## Results for crystals of space group Pnnm that contain sulfur: density and lattice parameter a

Using Quantum ESPRESSO at the PBEsol level, we calculated the density and lattice parameter a of 7 crystals of space group Pnnm that contain sulfur. The values are listed below. No calculation was needed for the mean atomic mass, which is obtained from the formula.

```
crystal  density (g/cm³)  mean atomic mass (u)   a (Å)
InS                  5.3                  73.4  4.3673
FeS2                 5.1                  40.0  4.3675
OsS2                 9.2                  84.8  4.5056
RuS2                 6.1                  55.1  4.5070
MnS2                 4.9                  39.7  4.6268
CuS2                 4.5                  42.6  4.6414
VS2                  4.1                  38.4  5.0690
```

- If the crystals are compared in pairs, the one with the higher density usually has the smaller lattice parameter a.
- OsS2 and InS go against this tendency. The density is higher for OsS2 (9.2 g/cm³) than for InS (5.3 g/cm³), whereas the lattice parameter a of OsS2, 4.5056 Å, is larger than that of InS, 4.3673 Å.
- VS2 has the largest lattice parameter a in the table, at 5.0690 Å, whereas the smallest lattice parameter a belongs to InS, at 4.3673 Å.